This table collects calculated minimum direct gap and Poisson's ratio for 9 crystals that contain zinc. The calculations were carried out in the unnamed plane-wave code with PBEsol.

```
crystal            minimum direct gap (eV)  Poisson's ratio
Zn3HgSeS3 (P3m1)                      0.79            0.329
Zn2SiGeAs4 (I-4)                      0.62            0.254
Zn3Hg2SeS4 (R3m)                      0.29            0.342
MgZn4S5 (Imm2)                        2.26            0.322
ZnSnO3 (R32)                          1.25            0.352
Zn2HgTe3 (P6_3mc)                     0.26            0.318
ZnAlNO (Pca2_1)                       2.22            0.306
ZnTe2O5 (Pbcn)                        2.30            0.300
Zn2BeSe2S (P3m1)                      1.88            0.298
```

I could not find a clear connection between the minimum direct gap and the Poisson's ratio in these results. The Poisson's ratio is highest for ZnSnO3, at 0.352, and lowest for Zn2SiGeAs4, at 0.254.